Values of band gap and layer spacing for 13 sheets that contain chlorine follow. They were calculated with rev-vdW-DF2 in VASP.

| crystal | form | band gap (eV) | layer spacing (Å) |
|---|---|---|---|
| PbHClO | 2 layers | 2.915 | 6.4983 |
| CdSnCl4 | 2 layers | 2.907 | 5.7839 |
| Cr2Br3Cl3 | 2 layers | 1.218 | 5.9355 |
| MnGeCl6 | 2 layers | 0.770 | 5.7854 |
| Cr3InCl4O4 | 2 layers | 0.719 | 7.9183 |
| Ag2ReCl6 | 2 layers | 0.654 | 5.4707 |
| CdCoCl4 | 2 layers | 0.370 | 5.7610 |
| BiTeCl | 3 layers | 0.233 | 6.3015 |
| CuCl2 | 2 layers | 0.000 | 5.7224 |
| AgBiPCl | 3 layers | 0.000 | 7.2585 |
| AlFeCl2O2 | 2 layers | 0.000 | 7.8387 |
| MnFeCl4 | 2 layers | 0.000 | 5.8557 |
| FeClO | 2 layers | 0.000 | 7.8284 |

No clear link between band gap and layer spacing appears in these data. The mean layer spacing is 7.5209 Å among the 4 crystals that contain oxygen and 5.9861 Å among the others.